## Data brief: formation energy and volume per atom of crystals that contain bismuth

Below are formation energy and volume per atom of 8 crystals that contain bismuth. None of the values is measured. They were computed in VASP with PBEsol.

| crystal | structure | formation energy (eV/atom) | volume per atom (Å³) |
|---|---|---|---|
| Tl2Bi2Te3Se | Cm | -0.3066 | 32.43 |
| AlInBiAs | Pmm2 | -0.0594 | 29.81 |
| InBi | P4/nmm | -0.0111 | 29.29 |
| InBiSb | P6_3/mmc | 0.0473 | 28.42 |
| BaCa2BiN | P4/mmm | -0.9214 | 26.80 |
| Ag2Bi2TeSCl4 | Amm2 | -0.5839 | 25.51 |
| In2BiSbSe2S2 | Cm | -0.3353 | 25.43 |
| Y2ScBiO6 | R3 | -3.0265 | 14.06 |

The formation energy spans from -3.0265 eV/atom for Y2ScBiO6 to 0.0473 eV/atom for InBiSb. The trend is positive. A higher formation energy usually comes with a larger volume per atom. Not every pair fits. For InBiSb, the formation energy is 0.0473 eV/atom, higher than the -0.3066 eV/atom of Tl2Bi2Te3Se. Its volume per atom of 28.42 Å³ is smaller than the 32.43 Å³ of Tl2Bi2Te3Se. The tendency also breaks for In2BiSbSe2S2 and BaCa2BiN. In2BiSbSe2S2 leads in formation energy with -0.3353 eV/atom to -0.9214 eV/atom. Its volume per atom of 25.43 Å³ is nonetheless smaller than the 26.80 Å³ found for BaCa2BiN. A mean formation energy of -0.0896 eV/atom holds for the 4 crystals that contain indium. The remaining ones average -1.2096 eV/atom.